C-axis lattice thermal conductivity at 300 K, longitudinal speed of sound and elastic constant C12 across crystals of space group I-4

What we had here were 11 crystals of space group I-4, and for each of them we calculated the c-axis lattice thermal conductivity at 300 K, longitudinal speed of sound and elastic constant C12 with PET-MAD-S 1.6, using UPET 0.3.1.

```
crystal     c-axis lattice thermal conductivity at 300 K (W/(m K))  longitudinal speed of sound (km/s)  C12 (GPa)
Al2HgTe4                                                         2                               3.127       19.3
HgAl2Se4                                                         2                               3.585       24.0
Al2HgS4                                                          3                               4.341       29.4
Tl2CuAgTe4                                                       3                               2.996       36.9
ZrHfGe2O8                                                        7                               7.066      177.4
LiAlGeO4                                                        17                               5.817       35.2
Al4GaSb5                                                        31                               4.394       32.5
ScAl2InN4                                                       32                               7.890      139.7
Al4GaP5                                                         39                               7.298       47.2
Al4GaAs5                                                        40                               5.484       39.9
Al4GaN5                                                         92                               9.706      105.0
```

When we lined up longitudinal speed of sound against c-axis lattice thermal conductivity at 300 K, the crystals with a higher longitudinal speed of sound mostly had a higher c-axis lattice thermal conductivity at 300 K too, though not in every case. Take HgAl2Se4 and Tl2CuAgTe4. HgAl2Se4 had a higher longitudinal speed of sound (3.585 km/s vs. 2.996 km/s) but a lower c-axis lattice thermal conductivity at 300 K (2 W/(m K) vs. 3 W/(m K)), which went against the trend. The 3 crystals that contain mercury had a mean longitudinal speed of sound of 3.684 km/s, compared with 6.331 km/s for the others.

Calculations like these did not tell us whether all of these crystals can be made, and some of them exist only on paper.